Crystals of three elements, with volume per atom, density and formation energy

Calculated volume per atom, density and formation energy are tabulated for 18 crystals of three elements. Calculations were done with r2SCAN in VASP. The mean atomic mass is not a calculated result. It follows from the formula.

```
crystal           volume per atom (Å³)  density (g/cm³)  mean atomic mass (u)  formation energy (eV/atom)
TiSiO4 (I-4)                    20.521              1.9                    23                       −3.13
TaVS5 (P2_1/m)                  27.344              3.4                    56                       −0.75
B3AsP2 (P3m1)                   12.315              3.8                    28                       −0.35
KTaS3 (R3m)                     23.444              4.5                    63                       −1.20
Sr3PbS4 (Pm-3m)                 27.360              4.5                    75                       −2.03
ZrTi3Si4 (Pm)                   15.539              4.6                    43                       −0.82
Mg3Zn5Te8 (Pm)                  30.430              4.8                    89                       −0.74
HfTi7Si8 (Fmmm)                 14.848              5.2                    46                       −0.51
GeSnSe4 (Imma)                  25.281              5.6                    85                       −0.27
Co4Se3S5 (R3)                   14.513              6.0                    53                       −0.32
Al6Cu5Rh (Pmmm)                 12.956              6.2                    49                       −0.38
MgCdO2 (R-3m)                   11.210              6.2                    42                       −2.09
AuSbS2 (R3m)                    24.892              6.4                    96                        0.03
TaVO4 (Pmn2_1)                  11.206              7.3                    49                       −2.92
HfSnO4 (P-42_1m)                12.302              8.1                    60                       −2.87
HfVO4 (R-3m)                     9.719              8.4                    49                       −3.04
V2WN3 (P-62c)                    9.117              9.9                    55                       −1.08
TaVNi6 (Pmm2)                   11.483             10.6                    73                       −0.26
```

Mg3Zn5Te8 has the largest volume per atom in the table, at 30.430 Å³. V2WN3 has the smallest, at 9.117 Å³. A tendency is seen: as the volume per atom rises, the density mostly falls.

Against this trend, the density of AuSbS2 (6.4 g/cm³) is higher than that of B3AsP2 (3.8 g/cm³), even though the volume per atom of AuSbS2 (24.892 Å³) is larger than that of B3AsP2 (12.315 Å³). Although more volume per atom is taken up in AuSbS2 than in B3AsP2, AuSbS2 is the denser. The reason is the mean atomic mass: 96 u against 28 u. Density being mass over volume per atom, the heavier atoms outweigh the extra volume. For B3AsP2 and HfSnO4, the volume per atom is nearly identical (12.315 Å³, 12.302 Å³), while the density is clearly different (3.8 g/cm³, 8.1 g/cm³). A mean volume per atom of 23.511 Å³ is found for the 5 crystals that contain sulfur, against 15.148 Å³ for the rest.